**The transverse speed of sound and longitudinal speed of sound of crystals of space group Imm2 from calculation**

We calculated the transverse speed of sound and longitudinal speed of sound of 11 crystals of space group Imm2 with PET-MAD-S 1.6, using UPET, and collected the results in the table below. The mean atomic mass was not a result of the calculations but followed from the chemical formula.

| crystal | transverse speed of sound (km/s) | longitudinal speed of sound (km/s) | mean atomic mass (u) |
|---|---|---|---|
| Al2In6Sb2As5P | 2.241 | 4.2 | 87.0 |
| Zn5Te2Se3 | 2.242 | 4.1 | 81.9 |
| Al5Sb4P | 2.797 | 4.9 | 65.3 |
| AlW2Mo | 2.854 | 5.2 | 122.7 |
| Be4HgSe4S | 2.858 | 5.0 | 58.5 |
| Zn2BeSeS2 | 3.162 | 5.6 | 47.1 |
| Ti2Mo2CN | 3.609 | 6.9 | 52.3 |
| Si2Ge3C | 3.709 | 6.4 | 47.7 |
| ZrHf4C4N | 3.834 | 6.2 | 86.7 |
| TaNb3N4 | 4.606 | 7.5 | 64.5 |
| TiNb3N4 | 5.354 | 8.5 | 47.8 |

The data showed a general tendency for the transverse speed of sound to be higher where the longitudinal speed of sound was higher. One deviation concerned Ti2Mo2CN and ZrHf4C4N. Although Ti2Mo2CN had the higher longitudinal speed of sound, with 6.9 km/s against 6.2 km/s, its transverse speed of sound (3.609 km/s) was lower than that of ZrHf4C4N (3.834 km/s). Among these crystals, the transverse speed of sound was highest for TiNb3N4, with 5.354 km/s, and lowest for Al2In6Sb2As5P, with 2.241 km/s.